For 6 crystals that contain indium, the band gaps were calculated with DSH using VASP, and the results are given below. The geometries had been relaxed with a different method, r2SCAN, prior to these calculations. The mean atomic mass required no calculation. It was determined from the formula of each crystal.

| crystal | mean atomic mass (u) | band gap (eV) |
|---|---|---|
| InGaZnO4 (R3m) | 45 | 4.10 |
| YScIn2N4 (P2/m) | 52 | 2.81 |
| TaInO4 (P2/c) | 60 | 6.17 |
| TaNbIn2O8 (P2) | 53 | 5.86 |
| Al3InN4 (P3m1) | 31 | 3.05 |
| LuScIn2N4 (P2/m) | 63 | 2.83 |

Of all entries, the band gap of TaInO4 was largest (6.17 eV), and that of YScIn2N4 was smallest (2.81 eV). In these results, band gap and mean atomic mass did not appear to be related in any clear way.